Density and volume per atom of crystals of space group Imm2

For 12 crystals of space group Imm2, we calculated the density and volume per atom with PET-MAD-S 1.6+D3(BJ), using UPET. The results are collected in the table below.

```
crystal      density (g/cm³)  volume per atom (Å³)
Al3AsP2                 2.87                20.984
As4TeSeS4               3.77                27.970
Al3Sb2As                4.13                26.774
AlIn2SbP2               4.63                26.333
Al2GaIn2Sb5             5.16                30.949
ScAlGaN3                5.31                 9.566
Ga2InAs3                5.48                24.204
Ga3Sb2As                5.55                26.293
In3Sb2As                5.71                32.107
Cd3Te2Se                5.73                32.405
ZnCd2Te3                5.79                32.168
ZrTiPb2O6               8.07                13.370
```

The largest volume per atom belongs to Cd3Te2Se, at 32.405 Å³. The smallest belongs to ScAlGaN3, at 9.566 Å³. For these crystals, knowing the density tells you little about the volume per atom. Density is the mean atomic mass divided by the volume per atom. With the mass in u and the volume in Å³, multiplying by 1.6605 gives the density in g/cm³.